# Calculated distance to the site's neighbours and change in volume per atom of point defects in crystals that contain selenium

All entries in the table below, the distance to the site's neighbours and change in volume per atom of 18 point defects in crystals that contain selenium, are results of calculations with PBE+D3(BJ) performed in the unnamed code.

| crystal | crystal structure | defect | mean distance to neighbours (Å) | change in volume (%) |
|---|---|---|---|---|
| Sb2SeSI2 | P2_1/m | 12.5% Pb | 3.095 | 0.6 |
| WTeSe | P-6m2 | Bi-doped, cell of 24 atoms | 3.036 | 6.2 |
| ZrTi2Se5S | P3m1 | 5% Bi | 2.942 | 0.9 |
| NbSn2Se2S4 | P3m1 | Sb-doped, cell of 36 atoms | 2.927 | 0.4 |
| NbW2Se2S4 | Cm | I-doped, cell of 27 atoms | 2.700 | 4.0 |
| Ga4Te3Se | P-3m1 | Bi-doped, cell of 48 atoms | 2.693 | -0.5 |
| Ga2TeSe | P3m1 | Sb-doped, cell of 48 atoms | 2.625 | 0.1 |
| NbMo3Se8 | P-6m2 | Sc-doped, cell of 48 atoms | 2.619 | 0.9 |
| HfSe2 | CdI2 type | Ta-doped, cell of 27 atoms | 2.604 | -2.2 |
| TaWSe3S | P3m1 | Cl-doped, cell of 24 atoms | 2.566 | 0.4 |
| InSe | P6_3/mmc | P-doped, cell of 32 atoms | 2.519 | -1.0 |
| In8TeSe6S | Cm | 12.5% Zn | 2.509 | -3.0 |
| GaIn3Se3S | P3m1 | P-doped, cell of 32 atoms | 2.498 | -1.3 |
| ZrHf3Se3S5 | Cm | V-doped, cell of 24 atoms | 2.473 | -2.7 |
| Ga2In2TeSe3 | R3m | As-doped, cell of 32 atoms | 2.465 | -1.1 |
| PtSe2 | CdI2 type | P-doped, cell of 27 atoms | 2.417 | -1.2 |
| NbWSeS3 | P3m1 | Cr-doped, cell of 24 atoms | 2.411 | -1.7 |
| ReMoSe2S2 | Cm | N-doped, cell of 24 atoms | 2.015 | -1.0 |

Of the crystals in the table, Sb2SeSI2 with 12.5% Pb has the largest distance to the site's neighbours, at 3.095 Å, and N-doped ReMoSe2S2 the smallest, at 2.015 Å. There is a general tendency for the change in volume per atom to be larger where the distance to the site's neighbours is larger. The tendency breaks down for In8TeSe6S with 12.5% Zn and N-doped ReMoSe2S2: In8TeSe6S with 12.5% Zn has the larger distance to the site's neighbours of the two (2.509 Å against 2.015 Å), yet its change in volume per atom (-3.0 %) is smaller than that of N-doped ReMoSe2S2 (-1.0 %). A further exception involves Ta-doped HfSe2 and As-doped Ga2In2TeSe3: Ta-doped HfSe2 has the larger distance to the site's neighbours (2.604 Å against 2.465 Å), yet its change in volume per atom is smaller than that of As-doped Ga2In2TeSe3 (-2.2 % against -1.1 %). With a distance to the site's neighbours of 2.700 Å for I-doped NbW2Se2S4 and 2.693 Å for Bi-doped Ga4Te3Se, the two crystals are close in this respect, but their change in volume per atom values of 4.0 % and -0.5 % are clearly apart.